All values in the table come from PBEsol+D3(BJ) calculations in GPAW, and they cover the density, lattice parameter b and lattice parameter a of 6 crystals of space group Amm2.

```json
[
  {"crystal": "Al4P3N", "density (g/cm³)": 2.60, "b (Å)": 7.346, "a (Å)": 3.63},
  {"crystal": "Al4AsP3", "density (g/cm³)": 2.78, "b (Å)": 7.755, "a (Å)": 3.88},
  {"crystal": "Al4SbAsP2", "density (g/cm³)": 3.38, "b (Å)": 7.987, "a (Å)": 3.99},
  {"crystal": "Al2Ga2AsP3", "density (g/cm³)": 3.63, "b (Å)": 7.765, "a (Å)": 3.88},
  {"crystal": "Al2In2SbP3", "density (g/cm³)": 4.29, "b (Å)": 8.146, "a (Å)": 4.10},
  {"crystal": "Ga4SbAsP2", "density (g/cm³)": 4.97, "b (Å)": 7.977, "a (Å)": 3.99}
]
```

There is a tendency for a larger lattice parameter b to come with a larger lattice parameter a. Taking the 3 crystals that contain antimony, the mean lattice parameter a is 4.03 Å, against 3.80 Å for the rest.

Keep in mind that some of these crystals exist only on paper, and the calculations say nothing about whether each one can be made.